### Crystals of space group R3 that contain oxygen: band gaps

The table below gives calculated band gaps for 9 crystals of space group R3 that contain oxygen, obtained with HSE06 as implemented in the unnamed plane-wave code. All structures were relaxed with PBE in an earlier step, and were not relaxed again for these calculations. Mean atomic masses are included for reference and are derived from the formulae, not from the calculations.

```
crystal     mean atomic mass (u)  band gap (eV)
MgGeSn2O6                   43.0            3.0
TiIn3O6                     48.8            0.0
Hf2AlCuO6                   54.4            3.6
ScGaIn2O6                   44.0            3.7
ZnCdSn2O6                   51.1            2.7
Zr2FeCuO6                   39.8            1.5
TiMn2MoO6                   35.0            0.0
MgTiGeSnO6                  36.0            2.3
ScAlGa2O6                   30.7            5.5
```

Splitting the table, the 3 crystals that contain titanium average 0.8 eV in band gap, and the remainder 3.3 eV. The band gap of a crystal here gives little indication of its mean atomic mass.